## Band gaps in a set of crystals that contain sodium

Using PBE in CP2K 2026.2, the band gaps were calculated for 11 crystals that contain sodium, and these values make up the table below. The geometries were not relaxed as part of these calculations, but had been relaxed beforehand with PBEsol. The column for mean atomic mass follows from the formula alone and is therefore not a calculated result.

| crystal | structure | band gap (eV) | mean atomic mass (u) |
|---|---|---|---|
| NaTa3O8 | Pmmn | 3.216 | 57.8 |
| Na2W3O9 | P-3m1 | 0.000 | 53.0 |
| NaInB2C2 | P-3m1 | 0.000 | 30.6 |
| Na2WGeSe6 | R3 | 0.000 | 77.6 |
| NaLiCu2Se2 | Immm | 0.868 | 52.5 |
| Na2WO4 | spinel | 5.100 | 42.0 |
| NaS | CsCl type | 0.000 | 27.5 |
| Na4AgBr2F3 | Immm | 1.643 | 41.7 |
| Na2LiS3 | Amm2 | 0.539 | 24.8 |
| K3NaCr2O8 | P-3m1 | 2.908 | 26.6 |
| NaLiFe2As2 | P4mm | 0.000 | 48.6 |

If the table is split into the 4 crystals that contain oxygen and the others, the mean band gap is 2.806 eV for the first group and 0.436 eV for the second. The mean atomic mass does not follow the band gap in any obvious pattern across this set of crystals.